### The Young's modulus, longitudinal speed of sound and Poisson's ratio of crystals that contain lead, calculated

The table gives Young's modulus, longitudinal speed of sound and Poisson's ratio for 16 crystals that contain lead, calculated with PET-OMat-S in UPET 0.3.1. Mean atomic mass is taken from the formula rather than calculated.

```
crystal               Young's modulus (GPa)  longitudinal speed of sound (km/s)  Poisson's ratio  mean atomic mass (u)
Cu3Pb (R-3m)                           52.5                               3.313             0.40                    99
CdPb3Se2S2 (R-3m)                      45.7                               3.173             0.35                   120
FeRu2Pb (Heusler)                     172.4                               4.750             0.35                   116
CdPb3S4 (R-3m)                         53.2                               3.412             0.34                   108
NiPb2 (Pnnm)                           48.6                               2.605             0.34                   158
Sc2Pd2Pb (P4/mbm)                      97.2                               4.081             0.33                   102
Hf2SiPbO8 (Imm2)                      199.8                               5.871             0.32                    60
Sn2Pb2TeSe2S (Pmmm)                    56.3                               3.325             0.30                   121
Pb2Se3S (R-3m)                         32.4                               2.554             0.29                   114
SnPb5Se3S3 (Cm)                        53.6                               3.093             0.29                   124
PbSe (rock salt)                       57.3                               3.027             0.28                   143
SiGePbC (I2_12_12_1)                   95.6                               4.227             0.27                    80
Li2CuPb (F-43m)                        61.7                               3.312             0.27                    71
Si3Ge5Pb2 (Cm)                         75.7                               4.092             0.26                    86
MgPbS2 (P4/mmm)                        86.4                               4.443             0.25                    74
CaMnPb (P4/nmm)                        60.1                               3.376             0.25                   101
```

Hf2SiPbO8 has the highest Young's modulus in the table, at 199.8 GPa, and Pb2Se3S the lowest, at 32.4 GPa. As a rule, though with exceptions, a crystal with a higher Young's modulus here also has a higher longitudinal speed of sound.

PbSe goes against this. Its Young's modulus is higher than that of Cu3Pb (57.3 GPa against 52.5 GPa), yet its longitudinal speed of sound is lower (3.027 km/s against 3.313 km/s). Mean Young's modulus: 123.7 GPa for the 3 crystals that contain silicon, 67.5 GPa for the rest. Not all of these crystals need be possible to make. Some of them exist only on paper, and calculations like these cannot tell which.